For 8 crystals that contain sulfur, the degree of spin polarisation near the Fermi level and density of states near the Fermi level are given in the following table. The values were obtained from calculations with PBEsol in VASP 6.6.1. It should be kept in mind that the mean atomic mass follows from the formula and is not a result of the calculations.

| crystal | mean atomic mass (u) | degree of spin polarisation (%) | DOS within 0.2 eV of the Fermi level (states/eV per atom) |
|---|---|---|---|
| InCo3BiS2 (R-3m) | 80.67 | 29 | 0.5 |
| CaMn2S3 (P-3m1) | 41.02 | 40 | 0.4 |
| PrFeS3 (cubic perovskite) | 58.59 | 49 | 2.6 |
| ZnCoGe2S4 (P4/mmm) | 49.73 | 54 | 0.5 |
| CoAg2SnS4 (I-42m) | 65.20 | 57 | 0.4 |
| Sc2MnSO3 (P-6m2) | 32.13 | 63 | 0.3 |
| Ba2ZnCoS4 (P4/mmm) | 65.90 | 69 | 0.5 |
| CrCdS2 (R3m) | 57.13 | 100 | 0.5 |

In this table, degree of spin polarisation near the Fermi level and mean atomic mass are not related in any clear way. The degree of spin polarisation near the Fermi level ranges from 29 % for InCo3BiS2 to 100 % for CrCdS2.

Calculations like these are not able to show that every one of these crystals can be made. A number of them exist only on paper.